**Crystals of three elements: mean nearest-neighbour distance and maximum zone-centre phonon frequency without LO shift**

Calculated mean nearest-neighbour distance and maximum zone-centre phonon frequency without LO shift for 12 crystals of three elements. Method SevenNet-l3i5, program SevenNet.

| crystal | structure | mean nearest-neighbour distance (Å) | max. phonon at Γ, no LO shift (cm⁻¹) |
|---|---|---|---|
| SnSiO4 | I4_1md | 1.822 | 839 |
| ZrGeO4 | P2_1/m | 1.855 | 831 |
| Ta3VO10 | Pm | 1.868 | 921 |
| W3TeO12 | Pmm2 | 1.895 | 987 |
| Hf3NbO8 | I-42m | 2.035 | 678 |
| HfMo3N4 | P4/mmm | 2.149 | 569 |
| Ta3AlC | Pm-3m | 2.307 | 542 |
| Tl3IrF6 | Fm-3m | 2.349 | 493 |
| Mn2FeNi | P2/m | 2.437 | 333 |
| HfCoSi | half-Heusler | 2.508 | 287 |
| YAu2P2 | I4/mmm | 2.602 | 341 |
| In2TeS | Fmmm | 2.842 | 293 |

Of all entries, In2TeS has the largest mean nearest-neighbour distance and SnSiO4 the smallest (2.842 Å and 1.822 Å). In most rows a higher maximum zone-centre phonon frequency without LO shift goes with a smaller mean nearest-neighbour distance. W3TeO12 vs SnSiO4: the maximum zone-centre phonon frequency without LO shift of W3TeO12 is higher (987 cm⁻¹ vs 839 cm⁻¹), its mean nearest-neighbour distance larger (1.895 Å vs 1.822 Å). Contrary to the trend.